**Point defects in crystals that contain cadmium: change in volume per atom and distance to the site's neighbours**

We calculated the change in volume per atom and distance to the site's neighbours of 6 point defects in crystals that contain cadmium with CHGNet 0.3.0, using the chgnet package. The results are collected in the table.

\begin{tabular}{lrrrr}
\hline
crystal & crystal structure & defect & change in volume (\%) & mean distance to neighbours (Å) \\
\hline
ZnCdO2 & Cm & 25\% Cu & -3.73 & 2.05 \\
Cd4Se3S & R3m & Zn-doped, cell of 32 atoms & -1.54 & 2.45 \\
CaCd5O6 & C2/m & H-doped, cell of 24 atoms & 1.02 & 2.48 \\
MgCdHg3S5 & Imm2 & 16.7\% Ag & -1.14 & 2.54 \\
CdP2 & Pna2\_1 & Sb-doped, cell of 24 atoms & 2.80 & 2.57 \\
Cs2CdPbCl6 & P4/mmm & Se-doped, cell of 40 atoms & 0.36 & 2.74 \\
\hline
\end{tabular}

In most cases, the crystals with the larger change in volume per atom also showed the larger distance to the site's neighbours. An exception to this was found in H-doped CaCd5O6 compared with MgCdHg3S5 with 16.7% Ag: 1.02 % against -1.14 % for the change in volume per atom, which is larger for H-doped CaCd5O6, but 2.48 Å against 2.54 Å for the distance to the site's neighbours, which is smaller for H-doped CaCd5O6. At the top of the range for change in volume per atom was Sb-doped CdP2 with 2.80 %. At the bottom was ZnCdO2 with 25% Cu with -3.73 %.